The table lists the electron affinity and ionisation energy of 6 films that contain boron, all calculated with LDA in VASP 6.6.1. The crystal structures had been relaxed with r2SCAN before these calculations.

| crystal | crystal structure | film | electron affinity (eV) | ionisation energy (eV) |
|---|---|---|---|---|
| BSbO4(110) | I4_1/amd | 6.7 Å | 6.86 | 8.345 |
| B3AsP2(11-20) | P3m1 | 9.8 Å | 5.25 | 5.590 |
| BAs(110) | zinc blende | 15.2 Å | 5.11 | 5.328 |
| B2PN(11-20) | R3m | 7.2 Å | 5.09 | 5.265 |
| Al3InBAs5(11-20) | R3m | 5.9 Å | 4.78 | 4.877 |
| CaPdBN(100) | P4/nmm | 9.3 Å | 3.43 | 3.470 |

Here the ionisation energy and the electron affinity give identical orderings of all crystals. The largest electron affinity belongs to BSbO4(110) (6.86 eV), the smallest electron affinity to CaPdBN(100) (3.43 eV).